Calculations with r2SCAN+D3(BJ), run in GPAW, supplied the substitution energy and distance to the site's neighbours of the 10 point defects in crystals that contain sulfur collected in the table below.

```
crystal    crystal structure                      defect  substitution energy (eV)  mean distance to neighbours (Å)
TiSnSeS3                P3m1  Bi-doped, cell of 24 atoms                      1.96                            2.975
ZrHf2SeS5               P3m1   I-doped, cell of 36 atoms                      0.59                            2.933
TaWSe2S2               P-6m2  Bi-doped, cell of 24 atoms                      2.39                            2.916
HfS2               CdI2 type  Cl-doped, cell of 27 atoms                      0.01                            2.676
HfSeS                   P3m1  Ga-doped, cell of 24 atoms                      4.57                            2.562
Mo2TeSe2S               P3m1  As-doped, cell of 36 atoms                      0.34                            2.560
HfTiS4                 P-3m1  Sn-doped, cell of 24 atoms                      3.30                            2.552
W2Te2SeS                P3m1  As-doped, cell of 24 atoms                      1.61                            2.547
WMoS4                  P-6m2  In-doped, cell of 24 atoms                      5.44                            2.536
W2SeS3                  Pmm2  Re-doped, cell of 24 atoms                      1.81                            2.392
```

Comparing the substitution energy with the distance to the site's neighbours reveals no obvious pattern among these crystals. Cl-doped HfS2 has the lowest substitution energy in the table (0.01 eV), and In-doped WMoS4 the highest (5.44 eV). Each defect is neutral, and its energy is given for atoms traded with the pure elements.